Outward shift of the neighbours, maximum shift of a host atom and density of states near the Fermi level of point defects in crystals that contain ruthenium

Below you'll find outward shift of the neighbours, maximum shift of a host atom and density of states near the Fermi level of 15 point defects in crystals that contain ruthenium, as calculated with PBEsol in the unnamed code.

```
crystal,crystal structure,defect,mean outward shift of neighbours (Å),max. shift of a host atom (Å),DOS within 0.4 eV of the Fermi level (states/eV per atom)
ThRu2B2,Fddd,"Th vacancy, cell of 29 atoms",0.03,0.12,0.383
Nb7Ru,I4/mmm,"Ru vacancy, cell of 31 atoms",0.00,0.03,0.953
Ta4Ru3W,I4/mmm,"W vacancy, cell of 31 atoms",-0.07,0.07,0.813
Nb3Ru,P4/mmm,"Nb vacancy (next to 4 Nb and 4 Ru), cell of 31 atoms",-0.01,0.06,0.753
RuW,WC type,"Ru-on-W antisite, cell of 36 atoms",-0.02,0.02,0.839
Ga4Ru3,C2/m,"Ga vacancy (6-fold site), cell of 34 atoms",-0.08,0.28,0.733
RuMo,WC type,"Mo-on-Ru antisite, +1.2% biaxial strain in the (0001) plane, cell of 36 atoms",0.02,0.02,1.007
Sc3AuRu2,P4/mmm,"Sc vacancy (13-fold site), cell of 23 atoms",-0.04,0.14,0.512
LuRu3C,Cmmm,"Lu-on-Ru antisite (site 1 of 2), +2.4% biaxial strain in the (110) plane, cell of 30 atoms",0.16,0.16,0.738
Ru2WN3,P3m1,"W vacancy (site 2 of 2), cell of 47 atoms",-0.09,0.13,0.579
CoNi2RuGe4,Pm,"Co vacancy (site 1 of 2), cell of 31 atoms",-0.02,0.22,0.377
CaRuPb2O6,R-3,"Ca-on-Pb antisite, cell of 30 atoms",-0.04,0.12,0.362
YAlRu3Si,P-6m2,"Ru-on-Al antisite, cell of 36 atoms",-0.01,0.04,0.934
ThRu2Ge2,I4/mmm,"Ru-on-Th antisite, cell of 25 atoms",0.00,0.14,0.537
Al6CoNiRu4,Cmmm,"Co-on-Al antisite (14-fold site), cell of 36 atoms",-0.02,0.05,0.616
```

Crystals with a higher density of states near the Fermi level mostly have a smaller maximum shift of a host atom, though not in every case. Against the tendency, the Ga vacancy in Ga4Ru3 and the Ca-on-Pb antisite in CaRuPb2O6 stand the other way round in maximum shift of a host atom: the Ga vacancy in Ga4Ru3 has the higher density of states near the Fermi level (0.733 states/eV per atom vs. 0.362 states/eV per atom), but a maximum shift of a host atom of 0.28 Å, which is larger than 0.12 Å. The same thing happens with the Lu-on-Ru antisite in LuRu3C and the Th vacancy in ThRu2B2. Although the Lu-on-Ru antisite in LuRu3C has a higher density of states near the Fermi level (0.738 states/eV per atom vs. 0.383 states/eV per atom), its maximum shift of a host atom is larger, with 0.16 Å for the Lu-on-Ru antisite in LuRu3C against 0.12 Å for the Th vacancy in ThRu2B2. With density of states near the Fermi level values of 0.733 states/eV per atom and 0.738 states/eV per atom, the Ga vacancy in Ga4Ru3 and the Lu-on-Ru antisite in LuRu3C are nearly matched, whereas their maximum shift of a host atom comes out at 0.28 Å and 0.16 Å.